**Results for crystals of space group P3m1: elastic constant C11, heat capacity at 300 K and volume per atom**

We ran PET-OMAD-S calculations in UPET for 9 crystals of space group P3m1, and the table gives their elastic constant C11, heat capacity at 300 K and volume per atom.

| crystal | C11 (GPa) | isobaric heat capacity at 300 K (J/(K·mol of atoms)) | volume per atom (Å³) |
|---|---|---|---|
| Si7Ge | 151 | 20.5 | 20.3 |
| MgZn2TeSe2 | 83 | 23.7 | 25.6 |
| Cd2HgS3 | 87 | 23.3 | 24.9 |
| SrGaSnH | 100 | 20.5 | 21.2 |
| AlBPN | 333 | 15.8 | 11.4 |
| Ga2InP3 | 126 | 22.3 | 21.9 |
| Ga2InN3 | 272 | 18.7 | 12.7 |
| AlGa2N3 | 354 | 17.1 | 11.1 |
| TiSi3C4 | 392 | 15.0 | 11.0 |

For the heat capacity at 300 K, the two ends of the table are TiSi3C4 at 15.0 J/(K·mol of atoms) and MgZn2TeSe2 at 23.7 J/(K·mol of atoms). In most pairs, the crystal with the larger volume per atom also has the higher heat capacity at 300 K.

AlBPN and AlGa2N3 go against this. The volume per atom is 11.4 Å³ for AlBPN and 11.1 Å³ for AlGa2N3, while the heat capacity at 300 K is 15.8 J/(K·mol of atoms) for AlBPN and 17.1 J/(K·mol of atoms) for AlGa2N3, so AlBPN has the lower heat capacity at 300 K despite its larger volume per atom. Of the crystals in the table, 3 contain nitrogen. Their mean heat capacity at 300 K is 17.2 J/(K·mol of atoms), and that of the others is 20.9 J/(K·mol of atoms).